# Calculated formation energy, volume per atom and maximum zone-centre phonon frequency without LO shift for crystals that contain iodine

Here you find calculated formation energy, volume per atom and maximum zone-centre phonon frequency without LO shift for 16 crystals that contain iodine. The method is PBE+D3(BJ), and the program is the unnamed code.

```
crystal,structure,formation energy (eV/atom),volume per atom (Å³),"max. phonon at Γ, no LO shift (cm⁻¹)"
WPI,P6_3mc,0.01,19.96,389.4
Au2IF,Amm2,-0.33,21.26,257.8
NbPI,P-6m2,-0.29,21.76,297.5
NbI2O,C2,-1.51,26.68,415.8
YAgI2F2,R3m,-2.09,26.70,569.4
Au2ICl,Amm2,-0.14,26.70,231.1
AgBiAsI,R3m,-0.17,27.51,175.9
BiSbS2I2,Pmn2_1,-0.60,29.38,309.2
AgBiSbI,R3m,-0.17,30.20,151.2
La2I3Cl3,Amm2,-2.20,31.43,212.5
SbI3Cl8,P-1,-0.64,31.90,341.4
Cd2AsI,R3m,-0.28,32.94,207.4
ZnPbI4,R-3m,-0.82,35.98,153.0
ZrI5,Cmcm,-0.95,36.68,199.8
CaCdI4,P2/m,-1.40,37.34,202.6
Bi2I5Br,Cm,-0.82,41.37,142.8
```

YAgI2F2 has the highest maximum zone-centre phonon frequency without LO shift in the table, with 569.4 cm⁻¹. Bi2I5Br has the lowest maximum zone-centre phonon frequency without LO shift, with 142.8 cm⁻¹. Compare the maximum zone-centre phonon frequency without LO shift and volume per atom columns. Mostly, where the maximum zone-centre phonon frequency without LO shift is higher, the volume per atom is smaller. Compare SbI3Cl8 (maximum zone-centre phonon frequency without LO shift 341.4 cm⁻¹, volume per atom 31.90 Å³) with Au2ICl (maximum zone-centre phonon frequency without LO shift 231.1 cm⁻¹, volume per atom 26.70 Å³). SbI3Cl8 has the higher maximum zone-centre phonon frequency without LO shift, yet the larger volume per atom.